Distance to the site's neighbours and density of states near the Fermi level of point defects in crystals that contain oxygen

The data set covers 8 point defects in crystals that contain oxygen. For each of them the table gives the distance to the site's neighbours and density of states near the Fermi level, calculated with PBE in VASP.

```
crystal	crystal structure	defect	mean distance to neighbours (Å)	DOS within 0.4 eV of the Fermi level (states/eV per atom)
SrRu2PbO6	Imm2	16.7% N	1.80	0.37
CuSnO2	–	25% Ga, sheet	1.91	0.21
Li2PtOsO6	R-3	Nb-doped, cell of 40 atoms	1.97	0.37
CuO	P4_2/mmc	In-doped, cell of 32 atoms	2.14	0.56
BaTi2As2O	P4/mmm	P-doped, cell of 24 atoms	2.29	0.70
Zr3O	R-3c	P-doped, cell of 32 atoms	2.48	0.68
MnO	rock salt	Au-doped, cell of 32 atoms	2.63	0.33
BaCaNb2O6	P4mm	Na-doped, cell of 40 atoms	2.69	0.25
```

The density of states near the Fermi level and the distance to the site's neighbours appear unrelated in this set of crystals.